### A look at the distance to the site's neighbours and maximum gap near the Fermi level of point defects in crystals that contain zinc

What follows is a table of distance to the site's neighbours and maximum gap near the Fermi level for 10 point defects in crystals that contain zinc, all of it calculated with r2SCAN in the unnamed plane-wave code.

| crystal | crystal structure | defect | mean distance to neighbours (Å) | max. gap near the Fermi level (eV) |
|---|---|---|---|---|
| MgZnSe2 | R-3m | Br-doped, cell of 52 atoms | 2.891 | 0.9 |
| ZnAg2SnS4 | Pmn2_1 | Sb-doped, cell of 32 atoms | 2.706 | 0.3 |
| Zn3CdTe4 | Pm | 8.33% Al | 2.671 | 1.4 |
| MgZn5Te3S3 | Pm | Li-doped, cell of 24 atoms | 2.554 | 1.2 |
| ZnS | P6_3mc | Cr-doped, cell of 32 atoms | 2.381 | 1.1 |
| TiZnO3 | R-3 | Ag-doped, cell of 40 atoms | 2.236 | 2.4 |
| Mg3ZnO4 | P2/m | Ga-doped, cell of 32 atoms | 2.108 | 3.1 |
| Mg5ZnO6 | Amm2 | 5% Li | 2.095 | 3.1 |
| MgZnO2 | C2/m | Ga-doped, cell of 24 atoms | 2.086 | 2.3 |
| InGaZnO4 | R3m | Mg-doped, cell of 49 atoms | 1.994 | 1.9 |

The distance to the site's neighbours and the maximum gap near the Fermi level largely move against each other: the larger the one, the smaller the other, as a rule. The rule does not hold for Ga-doped Mg3ZnO4 compared with Mg-doped InGaZnO4. Its distance to the site's neighbours is larger (2.108 Å versus 1.994 Å), but its maximum gap near the Fermi level is larger (3.1 eV versus 1.9 eV).